Below are change in volume per atom, density of states near the Fermi level and distance to the site's neighbours of 12 point defects in crystals that contain silicon. None of the values is measured. They were computed in VASP with r2SCAN.

```
crystal     crystal structure                                           defect  change in volume (%)  DOS within 0.4 eV of the Fermi level (states/eV per atom)  mean distance to neighbours (Å)
V5SiB2                 I4/mcm                                           25% Cl                  3.25                                                       0.47                           2.3001
HfTi3Si4                   Pm                                           25% Al                  3.30                                                       0.47                           2.6591
HfVSi                  P4/nmm                                         12.5% Zr                  0.36                                                       0.45                           2.7326
CoSi2                fluorite                       Ir-doped, cell of 24 atoms                  2.67                                                       0.33                           2.4295
PdPtSi2                Pmc2_1  25% As, +2.4% biaxial strain in the (010) plane                  2.35                                                       0.31                           2.6901
HfTiSi2Ge2               F222                       Ta-doped, cell of 36 atoms                  0.01                                                       0.30                           2.8004
LaIrSi3                  I4mm                                         16.7% Al                  1.68                                                       0.30                           2.6419
SrSi2                I4_1/amd                       Ca-doped, cell of 30 atoms                 -1.00                                                       0.28                           3.2567
NiPdSi2                  Pmm2                                          6.25% C                 -1.01                                                       0.28                           2.5503
CoNi2PtSi4             P2_1/m                                         6.25% Zn                  0.28                                                       0.28                           2.5694
ZrReSi                  P-62m                       Ti-doped, cell of 27 atoms                 -1.14                                                       0.25                           2.8237
Si7GeC6                    Cm                                         7.14% Al                  0.98                                                       0.02                           2.0216
```

The trend is positive. A higher density of states near the Fermi level usually comes with a larger change in volume per atom. The trend fails for Ta-doped HfTiSi2Ge2 and Si7GeC6 with 7.14% Al. By density of states near the Fermi level, Ta-doped HfTiSi2Ge2 is ahead: 0.30 states/eV per atom against 0.02 states/eV per atom. By change in volume per atom, the result is smaller for Ta-doped HfTiSi2Ge2: 0.01 % against 0.98 %. The largest change in volume per atom belongs to HfTi3Si4 with 25% Al, at 3.30 %. The smallest belongs to Ti-doped ZrReSi, at -1.14 %.